The following table covers 19 crystals of two elements. It shows their calculated bulk modulus, volume per atom and shear modulus, obtained with LDA in VASP 6.6.1. One column needs no calculation at all. The mean atomic mass comes straight from the chemical formula.

| crystal | structure | bulk modulus (GPa) | mean atomic mass (u) | volume per atom (Å³) | shear modulus (GPa) |
|---|---|---|---|---|---|
| Be5Co | F-43m | 164.24 | 17.33 | 7.7 | 146.76 |
| Mg2Si | antifluorite | 59.38 | 25.56 | 20.5 | 47.52 |
| Si3Ge | R-3m | 90.49 | 39.22 | 20.3 | 60.70 |
| SnO2 | P4_2/mnm | 207.90 | 50.24 | 11.9 | 91.64 |
| NbN | NiAs type | 346.74 | 53.46 | 10.5 | 201.33 |
| MnZn | CsCl type | 159.88 | 60.16 | 12.2 | 47.23 |
| HfB2 | P6/mmm | 277.83 | 66.70 | 9.6 | 263.52 |
| FeAs2 | Pnnm | 168.56 | 68.56 | 14.4 | 128.29 |
| AlRu3 | Fm-3m | 281.46 | 82.55 | 13.3 | 35.29 |
| PdAs2 | C2/c | 96.61 | 85.42 | 18.9 | 45.84 |
| Ti3Hg | Cu3Au type | 139.39 | 86.05 | 16.4 | 55.77 |
| RuGe | P2_13 | 206.07 | 86.85 | 13.9 | 88.23 |
| GaPd | CsCl type | 175.68 | 88.07 | 14.0 | 30.68 |
| GeSn | wurtzite | 57.18 | 95.67 | 27.7 | 33.57 |
| WN | WC type | 424.27 | 98.92 | 10.0 | 189.66 |
| GeTe | R3m | 48.09 | 100.11 | 25.8 | 35.81 |
| PtSn2 | fluorite | 114.21 | 144.17 | 22.1 | 27.96 |
| YPt2 | cubic Laves | 197.06 | 159.69 | 17.9 | 91.62 |
| AuPt | R-3m | 247.97 | 196.03 | 15.7 | 55.29 |

For most crystals here, the bulk modulus and the volume per atom change in opposite directions. A higher bulk modulus usually comes with a smaller volume per atom. Not every pair fits. Compare AlRu3 (bulk modulus 281.46 GPa, volume per atom 13.3 Å³) with Be5Co (bulk modulus 164.24 GPa, volume per atom 7.7 Å³). The bulk modulus is higher for AlRu3, and yet the volume per atom is larger. It helps to look at a subset. Among the crystals, 4 contain germanium. Their mean bulk modulus is 100.46 GPa, against 204.08 GPa for the remaining ones.